Below you'll find 17 single layers with their mean nearest-neighbour distance and in-plane Young's modulus. These are calculated values. The method was PET-OMat-S, run in UPET 0.3.1.

```
crystal	mean nearest-neighbour distance (Å)	in-plane Young's modulus (N/m)
Bi2Te3	3.1216	41.5
SnBi2Te4	3.1188	58.5
PtTe2	2.7081	53.1
CrTe2	2.7058	23.2
ZrTaSe4	2.6307	73.3
HfTaSe4	2.6289	72.4
PtSnSe4	2.5712	61.2
PtSe2	2.5294	54.9
GaHgSeS	2.5145	32.6
As	2.5121	46.2
TaFeSe4	2.4678	62.5
AlGa5Se3S3	2.4143	68.5
Ge	2.4031	32.2
Li3AlGa2S6	2.3433	42.1
ZnSnO2	2.0432	39.0
CuSnO2	2.0251	58.5
ZnO	2.0163	59.2
```

I see no clear relation between mean nearest-neighbour distance and in-plane Young's modulus in this table. PtTe2 and CrTe2 have nearly the same mean nearest-neighbour distance, 2.7081 Å and 2.7058 Å. Their in-plane Young's modulus differs clearly, 53.1 N/m against 23.2 N/m.